Table of band gaps for crystals with the zinc-blende structure

For 14 crystals with the zinc-blende structure, we calculated the band gaps with HSEsol, running VASP. Here is what came out. The crystal structures were relaxed beforehand with PBEsol. Unlike the other columns, the mean atomic mass comes straight from the formula rather than from the calculations.

```
crystal,band gap (eV),mean atomic mass (u)
TaAs,0.000,127.9
TlAs,0.000,139.7
GdO,0.000,86.6
HgTe,0.000,164.1
HgSe,0.000,139.8
TiGe,0.626,60.2
CdTe,1.434,120.0
CdSe,1.440,95.7
BAs,1.798,42.9
ZnTe,2.146,96.5
SiC,2.187,20.0
GaP,2.191,50.3
ZnSe,2.372,72.2
GaN,2.995,41.9
```

As a rough rule here, the higher the mean atomic mass, the smaller the band gap. A case that breaks the pattern is ZnTe next to TiGe. Its mean atomic mass is higher, 96.5 u compared with 60.2 u, and still its band gap is larger, 2.146 eV compared with 0.626 eV. The band gap drops steadily along ZnSe 2.372 eV, CdSe 1.440 eV, HgSe 0.000 eV, where only one element moves down its group.